# Change in volume per atom, density of states near the Fermi level and distance to the site's neighbours for a set of point defects in crystals that contain germanium

The change in volume per atom, density of states near the Fermi level and distance to the site's neighbours in the following table were computed in VASP 6.6.1 with r2SCAN, for 6 point defects in crystals that contain germanium.

| crystal | crystal structure | defect | change in volume (%) | DOS within 0.4 eV of the Fermi level (states/eV per atom) | mean distance to neighbours (Å) |
|---|---|---|---|---|---|
| Si4GeSnC4 | R3m | 25% B | 4.74 | 0.112 | 2.0226 |
| LaVGe3 | P6_3/mmc | Ba-doped, cell of 30 atoms | 1.25 | 0.432 | 3.2270 |
| SrPd2Ge2 | I4/mmm | K-doped, cell of 25 atoms | 0.49 | 0.503 | 3.4523 |
| Ge3Sn | R3m | 8.33% P | 0.10 | 0.158 | 2.4992 |
| Ge | diamond | Ga-doped, cell of 32 atoms | 0.04 | 0.135 | 2.4349 |
| Ni3PtSiGe | P3m1 | 25% Pd | -0.42 | 0.442 | 2.5492 |

On the whole, the density of states near the Fermi level tends to be higher where the distance to the site's neighbours is larger. Ba-doped LaVGe3 and Ni3PtSiGe with 25% Pd go against this. The distance to the site's neighbours of Ba-doped LaVGe3 is larger (3.2270 Å against 2.5492 Å), but its density of states near the Fermi level is lower than that of Ni3PtSiGe with 25% Pd (0.432 states/eV per atom against 0.442 states/eV per atom).